The table holds calculated substitution energy and distance to the site's neighbours. It covers 10 germanium-doped crystals. The method is PBEsol, and the program is VASP.

| crystal | crystal structure | defect | substitution energy (eV) | mean distance to neighbours (Å) |
|---|---|---|---|---|
| ScAlGa2N4 | P-42m | Ge-doped, cell of 32 atoms | 3.5 | 1.90 |
| GaAlN2 | P3m1 | Ge-doped, cell of 32 atoms | 2.5 | 1.96 |
| Ga4AsN3 | P-43m | Ge-doped, cell of 32 atoms | 0.5 | 2.03 |
| AlN | P6_3/mmc | Ge-doped, cell of 32 atoms | 5.0 | 2.04 |
| ScInN2 | R-3m | Ge-doped, −2% biaxial strain in the (0001) plane, cell of 28 atoms | 1.0 | 2.20 |
| CaSi2 | R-3m | Ge-doped, −1.2% biaxial strain in the (0001) plane, cell of 48 atoms | -0.1 | 2.43 |
| Al3SbAsP | P3m1 | Ge-doped, +2.4% biaxial strain in the (0001) plane, cell of 24 atoms | 0.7 | 2.48 |
| Ti2NbAl9 | C2/m | Ge-doped, cell of 36 atoms | -0.1 | 2.82 |
| Ta6SnPb | Pm-3 | Ge-doped, cell of 32 atoms | -1.8 | 2.86 |
| ZrAl3 | I4/mmm | Ge-doped, cell of 32 atoms | 0.1 | 2.93 |

The substitution energy ranges from -1.8 eV for Ge-doped Ta6SnPb to 5.0 eV for Ge-doped AlN. Where the substitution energy is higher, the distance to the site's neighbours is usually smaller. Ge-doped AlN and Ge-doped GaAlN2 run against this tendency. The substitution energy of Ge-doped AlN is higher, at 5.0 eV against 2.5 eV. Yet its distance to the site's neighbours is larger, at 2.04 Å against 1.96 Å. Ge-doped ScInN2 and Ge-doped Ga4AsN3 are a further exception. Ge-doped ScInN2 has the higher substitution energy, at 1.0 eV against 0.5 eV. Its distance to the site's neighbours is still larger, at 2.20 Å against 2.03 Å. Only neutral defects are included. The reservoir for exchanged atoms is the pure elements.